### Crystals of space group Imm2 that contain selenium and their band gaps

The band gaps shown here for 10 crystals of space group Imm2 that contain selenium were obtained by calculation, with TPSS as the method and VASP as the program. The crystal structures were relaxed beforehand with PBEsol. The column for mean atomic mass is determined by the formula alone, not by the calculations.

| crystal | mean atomic mass (u) | band gap (eV) |
|---|---|---|
| Sc2GeTe2Se2 | 82.2 | 0.33 |
| Sn5Te2Se2S | 103.9 | 0.00 |
| In2Se3 | 93.3 | 0.36 |
| Hg5TeSe2S2 | 135.3 | 0.00 |
| GeBi2Te3Se | 136.1 | 0.00 |
| Hg3Pb2Te4Se | 160.6 | 0.58 |
| Ge5Te2Se2S | 80.8 | 0.00 |
| Sc2GeTe3Se | 89.2 | 0.16 |
| Pb5Te2Se2S | 148.1 | 0.29 |
| Cd5Te2Se2S | 100.7 | 0.00 |

By mean atomic mass alone, Sc2GeTe2Se2 (82.2 u) and Ge5Te2Se2S (80.8 u) are hard to tell apart. Their band gaps, 0.33 eV and 0.00 eV, are clearly different. Knowing the mean atomic mass of a crystal in this table tells us little about its band gap. The mean band gap is 0.06 eV for the 5 crystals that contain sulfur and 0.29 eV for all the others.